# Crystals that contain sulfur: calculated band gap, volume per atom and density

The table lists the band gap, volume per atom and density of 11 crystals that contain sulfur, calculated with r2SCAN+D3(BJ)-ATM in the unnamed plane-wave code.

| crystal | structure | band gap (eV) | volume per atom (Å³) | density (g/cm³) |
|---|---|---|---|---|
| V2SeS | P-6m2 | 0.000 | 14.17 | 6.236 |
| WSnS4 | P-6m2 | 0.154 | 20.31 | 5.871 |
| AgSbS | Pnma | 0.317 | 26.70 | 5.424 |
| HfSnS4 | P2/m | 0.370 | 23.10 | 5.097 |
| ZrTiS6 | Pm | 0.874 | 19.84 | 3.468 |
| PtS2 | CdI2 type | 0.882 | 18.97 | 7.565 |
| ZrSn3S8 | R-3m | 0.974 | 23.37 | 4.168 |
| GaS | R3m | 1.940 | 21.69 | 3.897 |
| MgCdS2 | I-42d | 2.754 | 23.67 | 3.522 |
| H4CSN2 | Pmc2_1 | 3.703 | 10.68 | 1.479 |
| CsCSN | Pnma | 4.735 | 26.06 | 3.042 |

There is a broad tendency for the band gap to fall as the density rises, with some exceptions. PtS2 does not follow this pattern: its density is higher than that of AgSbS (7.565 g/cm³ against 5.424 g/cm³), yet its band gap is larger (0.882 eV against 0.317 eV). The 3 crystals that contain tin have a mean band gap of 0.499 eV. For the remainder the mean is 1.901 eV. The band gap is largest for CsCSN, at 4.735 eV, and smallest for V2SeS, at 0.000 eV.